## Table of volume per atom, elastic constant C11 and transverse speed of sound for crystals of four elements

Listed are 9 crystals of four elements with their volume per atom, elastic constant C11 and transverse speed of sound, all calculated with HSE06 as implemented in the unnamed code.

```
crystal,volume per atom (Å³),C11 (GPa),transverse speed of sound (km/s)
Al4Co2AgRu (I4/mmm),12.744,321.8,3.917
MnCoRhGe (F-43m),13.133,225.7,2.894
Ba2ZrPdO6 (Fm-3m),13.539,329.6,3.838
GaB2SbAs2 (P3m1),18.019,204.7,3.708
ZnAl2SiAs4 (I-42m),22.311,118.0,3.309
Ga2CuAgSe4 (I-4),23.618,81.0,2.115
Mg2GaAgSe4 (I-42m),25.762,67.9,2.035
Ca2GaAgSe4 (I-42m),30.300,46.2,1.344
BaSr3Sb2O (I4mm),31.996,82.4,2.321
```

In general, the transverse speed of sound is higher where the elastic constant C11 is higher. MnCoRhGe and GaB2SbAs2 go against this tendency: MnCoRhGe has the higher elastic constant C11 (225.7 GPa against 204.7 GPa), yet its transverse speed of sound is lower (2.894 km/s against 3.708 km/s). Among these crystals, the highest transverse speed of sound belongs to Al4Co2AgRu and the lowest transverse speed of sound to Ca2GaAgSe4.